Single layers: electron affinity, ionisation energy and band gap

Here, 8 single layers are listed with their electron affinity, ionisation energy and band gap. Each value was computed with r2SCAN in VASP. A relaxation with PBEsol was done first. The calculations here use the resulting structures.

\begin{tabular}{lrrr}
\hline
crystal & electron affinity (eV) & ionisation energy (eV) & band gap (eV) \\
\hline
ZrHf2Se6 & 5.038 & 5.8 & 0.756 \\
ZrHf2PtS8 & 5.384 & 6.5 & 1.134 \\
ZrHf2SeS5 & 5.138 & 6.5 & 1.332 \\
Mo3Te2Se4 & 3.701 & 5.2 & 1.528 \\
InI & 2.523 & 4.8 & 2.317 \\
Ge2IBr3 & 3.892 & 6.3 & 2.393 \\
SnO & 2.827 & 5.7 & 2.859 \\
KI & 1.187 & 6.1 & 4.870 \\
\hline
\end{tabular}

A mean ionisation energy of 6.3 eV is found for the 3 crystals that contain zirconium. The remaining crystals give a mean of 5.6 eV. Most crystals with a larger electron affinity also show a higher ionisation energy. This does not have to hold for every pair. One exception can be seen when Mo3Te2Se4 is compared with KI. Mo3Te2Se4 has the larger electron affinity, 3.701 eV against 1.187 eV. But its ionisation energy is lower, 5.2 eV against 6.1 eV.